# Films that contain aluminium: electron affinity, minimum direct gap and surface energy

Calculations with LDA in GPAW were carried out for 9 films that contain aluminium, and the resulting electron affinity, minimum direct gap and surface energy are tabulated below.

```json
[
  {"crystal": "AlN(10-10)", "crystal structure": "wurtzite", "film": "5.4 Å", "electron affinity (eV)": 3.3, "minimum direct gap (eV)": 2.70, "surface energy (J/m²)": 2.33},
  {"crystal": "AlInO3(11-20)", "crystal structure": "R3c", "film": "10.2 Å", "electron affinity (eV)": 5.0, "minimum direct gap (eV)": 1.92, "surface energy (J/m²)": 1.62},
  {"crystal": "Al2CO(11-20)", "crystal structure": "P-6m2", "film": "3.4 Å", "electron affinity (eV)": 3.5, "minimum direct gap (eV)": 2.46, "surface energy (J/m²)": 1.37},
  {"crystal": "AlP(10-10)", "crystal structure": "wurtzite", "film": "16.7 Å", "electron affinity (eV)": 4.1, "minimum direct gap (eV)": 1.79, "surface energy (J/m²)": 0.96},
  {"crystal": "Al2InAs3(100)", "crystal structure": "I-4m2", "film": "6.1 Å", "electron affinity (eV)": 5.1, "minimum direct gap (eV)": 0.65, "surface energy (J/m²)": 0.86},
  {"crystal": "GaAlAs2(11-20)", "crystal structure": "R3m", "film": "8.0 Å", "electron affinity (eV)": 4.4, "minimum direct gap (eV)": 1.44, "surface energy (J/m²)": 0.84},
  {"crystal": "Ga3AlAs4(010)", "crystal structure": "Cm", "film": "7.9 Å", "electron affinity (eV)": 4.1, "minimum direct gap (eV)": 1.60, "surface energy (J/m²)": 0.73},
  {"crystal": "AlGa4As5(010)", "crystal structure": "Cm", "film": "4.0 Å", "electron affinity (eV)": 3.9, "minimum direct gap (eV)": 1.71, "surface energy (J/m²)": 0.68},
  {"crystal": "AlAgTe2(110)", "crystal structure": "I-42d", "film": "11.0 Å", "electron affinity (eV)": 4.2, "minimum direct gap (eV)": 1.49, "surface energy (J/m²)": 0.42}
]
```

Among the crystals listed, the surface energy is highest for AlN(10-10) at 2.33 J/m² and lowest for AlAgTe2(110) at 0.42 J/m². The minimum direct gap mostly increases along with the surface energy. This does not hold for Al2InAs3(100) and AlGa4As5(010). The surface energy of Al2InAs3(100) is higher, 0.86 J/m² against 0.68 J/m², while its minimum direct gap is smaller, 0.65 eV against 1.71 eV. The mean surface energy is 0.78 J/m² for the 4 crystals that contain arsenic and 1.34 J/m² for all others in the table.